The table lists the density, volume per atom and Fermi velocity of 9 crystals that contain tungsten. All values were calculated with LDA in GPAW.

<table>
<tr><th>crystal</th><th>structure</th><th>density (g/cm³)</th><th>volume per atom (Å³)</th><th>mean Fermi velocity (×10⁵ m/s)</th></tr>
<tr><td>WMo2</td><td>I4/mmm</td><td>13.752</td><td>15.123</td><td>7.05</td></tr>
<tr><td>HfWC</td><td>P3m1</td><td>15.342</td><td>13.506</td><td>2.29</td></tr>
<tr><td>WMoGe</td><td>P3m1</td><td>12.936</td><td>15.079</td><td>3.12</td></tr>
<tr><td>TaRuWMo</td><td>F-43m</td><td>15.458</td><td>15.088</td><td>4.15</td></tr>
<tr><td>HfW</td><td>CsCl type</td><td>17.247</td><td>17.442</td><td>5.26</td></tr>
<tr><td>RuWGe2</td><td>Heusler</td><td>12.777</td><td>13.976</td><td>3.71</td></tr>
<tr><td>ReW3</td><td>R-3m</td><td>20.287</td><td>15.096</td><td>6.70</td></tr>
<tr><td>TaW3</td><td>Fm-3m</td><td>19.355</td><td>15.710</td><td>8.03</td></tr>
<tr><td>CuW3</td><td>Cu3Au type</td><td>17.877</td><td>14.283</td><td>6.51</td></tr>
</table>

The Fermi velocity ranges from 2.29 ×10⁵ m/s for HfWC to 8.03 ×10⁵ m/s for TaW3. Crystals with a larger volume per atom mostly have a higher Fermi velocity as well. The tendency does not hold for TaRuWMo and CuW3. The volume per atom of TaRuWMo is 15.088 Å³, that of CuW3 is 14.283 Å³. The Fermi velocity of TaRuWMo is 4.15 ×10⁵ m/s, that of CuW3 is 6.51 ×10⁵ m/s, so it is lower for TaRuWMo. Compare HfW with WMo2. The volume per atom is 17.442 Å³ for HfW and 15.123 Å³ for WMo2. HfW thus has the larger volume per atom. Its Fermi velocity is nevertheless lower, with 5.26 ×10⁵ m/s versus 7.05 ×10⁵ m/s. This is another exception. Compare TaRuWMo with ReW3. The volume per atom is almost equal, 15.088 Å³ against 15.096 Å³. The Fermi velocity is not, 4.15 ×10⁵ m/s against 6.70 ×10⁵ m/s.